### Table of volume per atom, density and minimum direct gap: crystals that contain lanthanum

The table below lists the volume per atom, density and minimum direct gap of 14 crystals that contain lanthanum, which I calculated with WC in SIESTA. The mean atomic mass column comes straight from the formula, not from the calculations.

| crystal | volume per atom (Å³) | density (g/cm³) | mean atomic mass (u) | minimum direct gap (eV) |
|---|---|---|---|---|
| LaScAl2O6 (Imm2) | 10.3 | 5.39 | 33 | 3.666 |
| KLaTi2O6 (Amm2) | 11.8 | 5.18 | 37 | 2.042 |
| NaLaGe2O6 (I-42m) | 10.9 | 6.12 | 40 | 1.069 |
| LaScO3 (P3m1) | 13.6 | 5.66 | 46 | 3.758 |
| LaNbO4 (I4_1/a) | 13.9 | 5.90 | 49 | 4.064 |
| Ba2LaPO6 (Fm-3m) | 13.8 | 6.53 | 54 | 4.284 |
| LaYO3 (P3m1) | 14.7 | 6.21 | 55 | 4.342 |
| La5AlO9 (R3) | 15.6 | 6.14 | 58 | 3.804 |
| LaCuO2 (P6_3/mmc) | 17.8 | 5.47 | 59 | 2.487 |
| LaLu2ScO6 (P3m1) | 13.0 | 8.03 | 63 | 3.693 |
| Ba2LaSbO6 (C2/m) | 16.2 | 6.48 | 63 | 3.438 |
| LaTaO4 (Cmc2_1) | 13.4 | 7.90 | 64 | 3.330 |
| Ba2LaTaO6 (C2/m) | 16.0 | 7.18 | 69 | 3.661 |
| LaLuO3 (I4/mcm) | 14.4 | 8.35 | 72 | 2.264 |

As a rule in this table, a higher mean atomic mass goes together with a higher density. An exception is LaCuO2: its mean atomic mass is higher than that of NaLaGe2O6 (59 u against 40 u), yet its density is lower (5.47 g/cm³ against 6.12 g/cm³). Although the atoms of LaCuO2 are heavier than those of NaLaGe2O6, LaCuO2 is less dense. The reason is the volume per atom: 17.8 Å³ for LaCuO2 against 10.9 Å³ for NaLaGe2O6. Density is mean atomic mass divided by that volume.